The table below lists the density and volume per atom of 6 crystals of space group P-6m2 that contain tungsten, calculated at the MS2 level with VASP 6.6.1. The mean atomic mass is derived from the formula, not from the calculations.

```
crystal   density (g/cm³)  mean atomic mass (u)  volume per atom (Å³)
WMo3N4             10.955                    66                 9.999
Ir3Ru3W2           18.590                   156                13.929
Al3Ru3W2           10.982                    94                14.210
Al3WN4              7.500                    40                 8.878
Pt3Ru3W2           18.334                   157                14.221
W5MoN6             14.963                    92                10.165
```

Crystals whose volume per atom is larger mostly show a higher mean atomic mass as well. Compare Al3Ru3W2 with Ir3Ru3W2: volume per atom 14.210 Å³ against 13.929 Å³, mean atomic mass 94 u against 156 u. Here the larger volume per atom comes with a lower mean atomic mass, contrary to the tendency. For volume per atom, the extremes are Pt3Ru3W2 at 14.221 Å³ and Al3WN4 at 8.878 Å³, the former being the largest and the latter the smallest in the table. The 3 crystals that contain ruthenium have a mean volume per atom of 14.120 Å³, against 9.681 Å³ for the remainder.